**Calculated mean nearest-neighbour distance and effective hole mass of crystals of space group P3m1**

For 15 crystals of space group P3m1, we worked out the mean nearest-neighbour distance and effective hole mass. The method was r2SCAN+D3(BJ), and the program was VASP. The table shows the values.

| crystal | mean nearest-neighbour distance (Å) | hole mass (mₑ) |
|---|---|---|
| SiSeS | 2.3670 | 0.545 |
| Ga4TeSe2S | 2.4521 | 0.275 |
| Ga7InSe8 | 2.4686 | 0.318 |
| Mo2TeSeS2 | 2.4823 | 0.990 |
| Ga5In3Se6S2 | 2.4917 | 0.352 |
| Ga4Te3Se | 2.5208 | 0.254 |
| GeSnSe2S2 | 2.5504 | 0.482 |
| ZrHf2SeS5 | 2.5579 | 0.334 |
| Cd5PbSe3S3 | 2.5922 | 0.459 |
| Zr2HfSe3S3 | 2.5953 | 0.330 |
| In8Se5S3 | 2.5983 | 0.272 |
| Sn4TeS7 | 2.6073 | 0.521 |
| Ga3InTe4 | 2.6143 | 0.218 |
| Mg4ZnHgAs4 | 2.6530 | 0.308 |
| AsTeI | 2.8770 | 0.509 |

The largest mean nearest-neighbour distance belongs to AsTeI, with 2.8770 Å. The smallest mean nearest-neighbour distance belongs to SiSeS, with 2.3670 Å. For these crystals, the mean nearest-neighbour distance does not follow the effective hole mass in any clear way. Not all of these crystals may be possible to make. Calculations like these cannot tell. Some exist only on paper.